For 9 crystals that contain magnesium, the elastic constant C13, Poisson's ratio, Grüneisen parameter and minimum optical phonon frequency were calculated with PET-OMAD-S. The calculations were done in UPET 0.3.1. The table shows the results.

\begin{tabular}{lrrrrr}
\hline
crystal & structure & C13 (GPa) & Poisson's ratio & Grüneisen parameter at 300 K & min. optical phonon at Γ (cm⁻¹) \\
\hline
BaMg2 & P6\_3/mmc & 14 & 0.2851 & 1.649 & 42.92 \\
MgSiO3 & R-3 & 77 & 0.2382 & 1.311 & 278.05 \\
MgZnBeTe3 & P3m1 & 27 & 0.3091 & 0.751 & 34.94 \\
MgZnTe2 & P-4m2 & 35 & 0.3271 & 0.727 & 51.90 \\
MgZn2Se2S & I-4m2 & 50 & 0.3337 & 0.691 & 60.30 \\
MgZn2Se3 & I-4m2 & 47 & 0.3287 & 0.663 & 60.07 \\
MgZnSe2 & P3m1 & 36 & 0.3502 & 0.534 & 47.32 \\
MgHgS2 & P-4m2 & 51 & 0.3718 & 0.310 & 52.05 \\
MgTe & R3m & 27 & 0.3695 & 0.148 & 32.10 \\
\hline
\end{tabular}

The Poisson's ratio ranges from 0.2382 for MgSiO3 to 0.3718 for MgHgS2. When the Grüneisen parameter is larger, the Poisson's ratio is usually lower. Comparing BaMg2 and MgSiO3 shows an exception. The Grüneisen parameter is larger for BaMg2 (1.649) than for MgSiO3 (1.311). The Poisson's ratio, however, is higher for BaMg2 (0.2851) than for MgSiO3 (0.2382).